## Calculated c-axis Drude plasma energy and basal-plane product of resistivity and mean free path of crystals that contain tantalum

Calculated with PBE+D3(BJ) in VASP 6.6.1, the c-axis Drude plasma energy and basal-plane product of resistivity and mean free path of 16 crystals that contain tantalum are summarized in the following table. Mean atomic masses were taken from the formulas and are not results of the calculations.

```
crystal     structure  c-axis Drude plasma energy (eV)  mean atomic mass (u)  basal-plane product of resistivity and mean free path (×10⁻¹⁶ Ω m²)
TaSe2       CdI2 type                             3.02                112.96                                                               11.276
TaTe2            R-3m                             2.47                145.38                                                               11.338
TaSe2            R-3m                             2.29                112.96                                                               10.735
TaSnSe4         P-6m2                             2.03                102.59                                                               21.867
TaTe2        P6_3/mmc                             1.95                145.38                                                               14.383
TaO2             R-3m                             1.90                 70.98                                                                6.775
TaS2             R-3m                             1.73                 81.69                                                                9.463
TaTe2             R3m                             1.16                145.38                                                               13.543
TaWSeS3          P3m1                             1.16                 89.99                                                               20.573
TaWSe4          P-6m2                             0.84                113.45                                                               22.428
ZrTaSe4         P-3m1                             0.76                 98.01                                                               15.202
TaMoSe4         P-6m2                             0.75                 98.80                                                               22.139
TaSnSe4         P-3m1                             0.64                102.59                                                               18.539
TaWSe2S2        P-6m2                             0.62                 97.81                                                               21.739
TaMoTe2Se2       P3m1                             0.28                115.01                                                               22.572
TaMoTeS3         P3m1                             0.14                 83.45                                                               22.241
```

TaSe2 (CdI2 type) shows the highest c-axis Drude plasma energy in the set, 3.02 eV, and TaMoTeS3 the lowest, 0.14 eV. Crystals with a higher c-axis Drude plasma energy tend to have a smaller basal-plane product of resistivity and mean free path. One departure from this trend involves TaSnSe4 (P-6m2) and TaTe2 (R3m): although the c-axis Drude plasma energy of TaSnSe4 (P-6m2) is higher (2.03 eV versus 1.16 eV), its basal-plane product of resistivity and mean free path, 21.867 ×10⁻¹⁶ Ω m², is larger than that of TaTe2 (R3m), 13.543 ×10⁻¹⁶ Ω m². Although their c-axis Drude plasma energies are almost equal, 0.76 eV for ZrTaSe4 and 0.75 eV for TaMoSe4, the basal-plane products of resistivity and mean free path differ markedly: 15.202 ×10⁻¹⁶ Ω m² against 22.139 ×10⁻¹⁶ Ω m². The 3 crystals that contain molybdenum have a mean c-axis Drude plasma energy of 0.39 eV, compared with 1.58 eV for the rest. Not all of these crystals are necessarily accessible, since calculations of this kind do not address whether they can be made, and some exist only on paper.